This section records the change in volume per atom and distance to the site's neighbours calculated for 7 point defects in crystals that contain hafnium. All values came from PET-OMat-S calculations carried out in UPET.

| crystal | crystal structure | defect | change in volume (%) | mean distance to neighbours (Å) |
|---|---|---|---|---|
| BaHfAl4 | F-43m | Ta-doped, cell of 24 atoms | -1.1 | 3.32 |
| HfTiSi2Ge2 | F222 | 25% Sc | 0.2 | 2.82 |
| ZrHf | R-3m | 12.5% Sc | 0.3 | 3.20 |
| ZrHfWMo3 | R3m | Ta-doped, cell of 24 atoms | 0.6 | 2.72 |
| ZrHf2TiN4 | P2/m | 25% O | 1.4 | 2.35 |
| Zr3HfCN3 | Amm2 | Pb-doped, cell of 32 atoms | 2.9 | 2.51 |
| HfTiCN | Pm | 12.5% Cl | 3.0 | 2.50 |

The table showed a tendency for the change in volume per atom to be smaller in crystals where the distance to the site's neighbours was larger. Compared with HfTiSi2Ge2 with 25% Sc, ZrHf with 12.5% Sc had a larger distance to the site's neighbours, 3.20 Å against 2.82 Å, and yet a larger change in volume per atom, 0.3 % against 0.2 %, contrary to the tendency. A mean distance to the site's neighbours of 2.45 Å was found for the 3 crystals that contain nitrogen, against 3.02 Å for the rest. The distance to the site's neighbours ranged from 2.35 Å for ZrHf2TiN4 with 25% O to 3.32 Å for Ta-doped BaHfAl4.